### Computed Fermi velocity, c-axis product of resistivity and mean free path and c-axis Drude plasma energy of crystals of space group R-3m

This table lists the Fermi velocity, c-axis product of resistivity and mean free path and c-axis Drude plasma energy of 9 crystals of space group R-3m. All values were calculated with PBE+D3(BJ) in VASP.

| crystal | mean Fermi velocity (×10⁵ m/s) | c-axis product of resistivity and mean free path (×10⁻¹⁶ Ω m²) | c-axis Drude plasma energy (eV) |
|---|---|---|---|
| ScCl | 0.926 | 47.83 | 0.849 |
| TaTe2 | 5.023 | 36.71 | 2.466 |
| TaO2 | 3.116 | 57.28 | 1.897 |
| MoCl | 2.365 | 69.93 | 1.248 |
| ZrF | 2.434 | 144.86 | 0.688 |
| CaSi2 | 4.048 | 35.40 | 2.882 |
| Ca2N | 4.387 | 208.69 | 1.018 |
| NbSe2 | 4.740 | 37.57 | 2.309 |
| Ca2P | 2.761 | 33.72 | 1.857 |

In most cases a higher c-axis Drude plasma energy goes with a higher Fermi velocity. Take TaO2 and Ca2N. The c-axis Drude plasma energy of TaO2 is higher, 1.897 eV against 1.018 eV. But its Fermi velocity is lower, 3.116 ×10⁵ m/s against 4.387 ×10⁵ m/s. Also look at CaSi2 and NbSe2. With 2.882 eV, CaSi2 has a higher c-axis Drude plasma energy than NbSe2, which has 2.309 eV. The Fermi velocity does not follow. It is 4.048 ×10⁵ m/s for CaSi2 and 4.740 ×10⁵ m/s for NbSe2. So the Fermi velocity of CaSi2 is lower.